Maximum atomic spin moment and Fermi velocity of crystals that contain manganese

We calculated the maximum atomic spin moment and Fermi velocity of 8 crystals that contain manganese with PBE, running the calculations in CP2K 2026.2. The table gathers the results. The geometry of each crystal comes from an earlier relaxation with PBEsol, a separate method. Unlike the other values, the mean atomic mass is simply worked out from the formula of each crystal.

| crystal | structure | max. spin moment of an atom (μB) | mean atomic mass (u) | mean Fermi velocity (×10⁵ m/s) |
|---|---|---|---|---|
| MnPd2Sb | Heusler | 4.49 | 97.38 | 5.65 |
| MnTe | NiAs type | 4.22 | 91.27 | 3.29 |
| MnCrTeS | P3m1 | 4.00 | 66.65 | 2.90 |
| NbMnTlCo | F-43m | 3.02 | 102.79 | 1.85 |
| MnGa2Cu | P4/mmm | 2.60 | 64.48 | 5.27 |
| NbMnB2 | Amm2 | 2.14 | 42.37 | 3.09 |
| VMnB2 | Amm2 | 1.69 | 31.88 | 2.85 |
| MnN | wurtzite | 1.48 | 34.47 | 2.83 |

There is a tendency here, though not a strict law. A higher mean atomic mass generally goes with a larger maximum atomic spin moment. The trend breaks for NbMnTlCo and MnTe: NbMnTlCo has a higher mean atomic mass (102.79 u, against 91.27 u for MnTe), but the maximum atomic spin moment of NbMnTlCo is smaller, at 3.02 μB against 4.22 μB.